## Results for point defects in crystals that contain tungsten: maximum atomic spin moment, density of states near the Fermi level and change in volume per atom

The table below lists the maximum atomic spin moment, density of states near the Fermi level and change in volume per atom of 8 point defects in crystals that contain tungsten, as calculated with PBEsol in the unnamed code.

| crystal | crystal structure | defect | max. spin moment of an atom (μB) | DOS within 0.4 eV of the Fermi level (states/eV per atom) | change in volume (%) |
|---|---|---|---|---|---|
| Zr2W2C3 | R3m | Fe-doped, cell of 28 atoms | 1.835 | 0.401 | -0.7 |
| VWO4 | Cmmm | N-doped, cell of 24 atoms | 1.119 | 0.507 | 0.2 |
| W | Pm-3n | Mn-doped, cell of 32 atoms | 1.147 | 0.492 | -1.0 |
| WSi2 | I4/mmm | 10% Cr | 2.184 | 0.311 | 1.0 |
| WMoN2 | P3m1 | 11.1% Mn | 1.121 | 0.652 | -0.8 |
| W7Mo | P-4m2 | 7.14% Mn | 1.214 | 0.579 | -2.1 |
| HfWN2 | P-6m2 | Cr-doped, cell of 36 atoms | 0.632 | 0.239 | -1.0 |
| WMoSi4 | C2/m | 25% Fe | 1.137 | 0.172 | -1.3 |

The largest maximum atomic spin moment in the table belongs to WSi2 with 10% Cr (2.184 μB). The smallest belongs to Cr-doped HfWN2 (0.632 μB). No clear relation between maximum atomic spin moment and change in volume per atom is apparent in this table. The maximum atomic spin moment is nearly the same for N-doped VWO4 and WMoSi4 with 25% Fe (1.119 μB and 1.137 μB), but their changes in volume per atom differ clearly, at 0.2 % and -1.3 %.